### Table of band gap and effective electron mass for crystals that contain phosphorus

Here we look at 10 crystals that contain phosphorus. The table shows their band gap and effective electron mass. We calculated these values with revTPSS, using VASP. Keep in mind how the structures were prepared. They were relaxed earlier with PBE. Note the mean atomic mass in the table. It depends only on the formula and is not a calculation result.

```
crystal     structure  mean atomic mass (u)  band gap (eV)  electron mass (mₑ)
Sn3PO4F3           R3                 46.19            4.0                 0.9
Al2B3PN4         Imm2                 17.34            0.8                 0.5
B3P2N            P3m1                 18.06            0.4                 0.4
AlGa3P4           R3m                 45.01            1.5                 0.4
AlGaBP3        C222_1                 33.41            1.2                 0.3
Al2AsP            R3m                 39.96            1.4                 0.3
Al3As2P          P3m1                 43.63            1.4                 0.3
GaBP2             R3m                 35.62            0.4                 0.3
B3SbP2             Cc                 36.02            0.8                 0.3
AlGa2In3P6         Pm                 58.06            1.1                 0.1
```

Take the 5 crystals that contain boron. Their band gap averages 0.7 eV. The other crystals average 1.9 eV. A pattern appears when we sort by mean atomic mass. As the mean atomic mass becomes higher, the band gap mostly becomes larger. Some crystals may break the pattern. Not every crystal follows this trend. Compare AlGa2In3P6 with Al2AsP. AlGa2In3P6 has the higher mean atomic mass of the two, 58.06 u against 39.96 u. Yet its band gap is smaller, 1.1 eV against 1.4 eV.